# Computed formation energy, density and mean nearest-neighbour distance of crystals that contain hafnium

For 19 crystals that contain hafnium, we calculated formation energy, density and mean nearest-neighbour distance with MACE-MPA-0 as implemented in MACE 0.3.16, and the results are collected below. Unlike the other columns, the mean atomic mass needs no calculation, since the formula fixes it.

```
crystal,formation energy (eV/atom),mean atomic mass (u),density (g/cm³),mean nearest-neighbour distance (Å)
BaHfSi3O9 (P-6c2),-3.244,39,4.399,1.7518
HfTi2SnO8 (P3m1),-2.809,43,2.614,1.8536
HfGe3O8 (Immm),-2.200,44,6.931,1.9241
HfSi6Ge3C4 (R3m),0.053,44,4.899,2.0750
HfSiO4 (Fmmm),-3.147,45,3.124,1.7344
Hf2TiO6 (I4/mmm),-3.395,56,8.874,2.1534
LiHf2SbO6 (I-42m),-2.696,58,7.365,2.1555
Zr4HfCN4 (R-3m),-1.614,61,8.269,2.2898
KHf2SbO6 (I-42m),-2.732,61,7.478,2.1880
ZrHf2Ti2N5 (Imm2),-1.760,61,9.210,2.2053
NaLaHf2O6 (Imm2),-3.444,61,7.597,2.1447
ZrHf2MoN4 (Pmm2),-1.431,75,10.761,2.2201
ZrHfTi2Se8 (Pmm2),-0.869,83,6.289,2.6790
Zr2HfPb3S9 (P3m1),-1.015,85,5.384,2.5800
Hf3TaN4 (P4/mmm),-1.595,97,13.975,2.2294
Hf6AlSiC4 (P-6m2),-0.869,98,10.881,2.3731
HfWSe8 (P422),-0.479,99,6.960,2.5764
HfZn2 (cubic Laves),-0.219,103,10.419,2.7418
HfPt7Si8 (Pm),-0.635,111,11.705,2.4491
```

The formation energy runs from -3.444 eV/atom for NaLaHf2O6 up to 0.053 eV/atom for HfSi6Ge3C4. The formation energy and the mean nearest-neighbour distance tend to go up together: where the formation energy is higher, the mean nearest-neighbour distance is mostly larger as well. The tendency does not hold for HfSi6Ge3C4 compared with Zr4HfCN4. Although the formation energy of HfSi6Ge3C4 is higher, at 0.053 eV/atom against -1.614 eV/atom, its mean nearest-neighbour distance of 2.0750 Å is smaller than the 2.2898 Å of Zr4HfCN4. Among the crystals that contain oxygen, 8 in number, the mean formation energy is -2.958 eV/atom. For the other crystals it is -0.948 eV/atom.